# Results for crystals that contain rhodium, degree of spin polarisation near the Fermi level and maximum atomic spin moment

Calculated here with LDA in SIESTA 5.4.2: degree of spin polarisation near the Fermi level and maximum atomic spin moment of 6 crystals that contain rhodium, one row per crystal. For reference, the mean atomic mass is read off the formula rather than calculated.

| crystal | degree of spin polarisation (%) | mean atomic mass (u) | max. spin moment of an atom (μB) |
|---|---|---|---|
| CoCuRhIr (P3m1) | 18 | 104 | 1.60 |
| FeCoPtRh (Pmmm) | 13 | 103 | 2.72 |
| NiRh2 (P-3m1) | 8 | 88 | 0.24 |
| Co2RhRu (P3m1) | 1 | 80 | 1.47 |
| MnRh (CsCl type) | 70 | 79 | 3.25 |
| Co5Rh (C2/m) | 15 | 66 | 1.57 |

Sorting by degree of spin polarisation near the Fermi level roughly sorts by maximum atomic spin moment as well, with a higher degree of spin polarisation near the Fermi level usually meaning a larger maximum atomic spin moment. Compared with FeCoPtRh, CoCuRhIr has a higher degree of spin polarisation near the Fermi level, 18 % against 13 %, and nevertheless a smaller maximum atomic spin moment, 1.60 μB against 2.72 μB. Of all entries, MnRh comes out with the largest maximum atomic spin moment (3.25 μB) and NiRh2 with the smallest maximum atomic spin moment (0.24 μB).